**Calculated band gap and electron affinity of films with (010) faces**

I calculated the band gap and electron affinity of 13 films with (010) faces with PBE, using GPAW, and the values are collected below.

```
crystal          crystal structure    film  band gap (eV)  electron affinity (eV)
BaGa2As2(010)               P2_1/c   5.1 Å           0.73                   2.677
Sc2AlIn2N5(010)               Imm2   4.6 Å           0.89                   3.318
ZrHfO4(010)                 P2_1/c   9.8 Å           4.05                   3.566
CdP2(010)                   Pna2_1   5.5 Å           0.87                   3.595
GeSnS2(010)                     Cm   7.9 Å           1.05                   3.721
AlGaIn2As4(010)                 Cm  10.5 Å           0.88                   4.126
MgTiCu2O4(010)                C2/m   4.6 Å           0.16                   4.266
Ga2Te3(010)                     Cc  19.3 Å           0.61                   4.285
HfPbS3(010)                   Pnma   7.6 Å           1.92                   4.344
TiO2(010)                     Pnma   9.4 Å           2.93                   4.402
ZnGeN2(010)                 Pna2_1   6.5 Å           1.54                   4.408
Al2SbP(010)                     Cm   6.2 Å           0.21                   5.030
ZrGeO4(010)                   Cmmm  16.9 Å           0.95                   6.193
```

ZrGeO4(010) has the largest electron affinity in the table (6.193 eV), and BaGa2As2(010) has the smallest electron affinity (2.677 eV). Knowing the band gap of a crystal here says little about its electron affinity. Split by whether they contain germanium, the crystals give mean electron affinities of 4.774 eV (the 3 that do) and 3.961 eV (the rest).